# Calculated minimum direct gaps for crystals of space group Cmc2_1

I ran PBE calculations in Quantum ESPRESSO for 10 crystals of space group Cmc2_1, and the table gives the resulting minimum direct gaps. I took the mean atomic mass directly from the formula, as it did not come out of the calculations.

```json
[
  {"crystal": "MgTi2O5", "mean atomic mass (u)": 25, "minimum direct gap (eV)": 2.9},
  {"crystal": "Li4ZrS3O", "mean atomic mass (u)": 26, "minimum direct gap (eV)": 2.7},
  {"crystal": "TiO2", "mean atomic mass (u)": 27, "minimum direct gap (eV)": 3.3},
  {"crystal": "Ti3N2O3", "mean atomic mass (u)": 27, "minimum direct gap (eV)": 1.9},
  {"crystal": "Sc2HfGeO7", "mean atomic mass (u)": 41, "minimum direct gap (eV)": 1.8},
  {"crystal": "AlGa2P3", "mean atomic mass (u)": 43, "minimum direct gap (eV)": 1.6},
  {"crystal": "BaZnF4", "mean atomic mass (u)": 46, "minimum direct gap (eV)": 4.7},
  {"crystal": "Ga2InN3", "mean atomic mass (u)": 49, "minimum direct gap (eV)": 0.9},
  {"crystal": "Ag2GeS3", "mean atomic mass (u)": 64, "minimum direct gap (eV)": 0.5},
  {"crystal": "Cs2PbO3", "mean atomic mass (u)": 87, "minimum direct gap (eV)": 1.5}
]
```

The mean atomic mass and the minimum direct gap tended to move in opposite directions: where the mean atomic mass was higher, the minimum direct gap was mostly smaller. One exception was BaZnF4: its mean atomic mass was higher than that of Ti3N2O3 (46 u against 27 u), yet its minimum direct gap was larger (4.7 eV against 1.9 eV).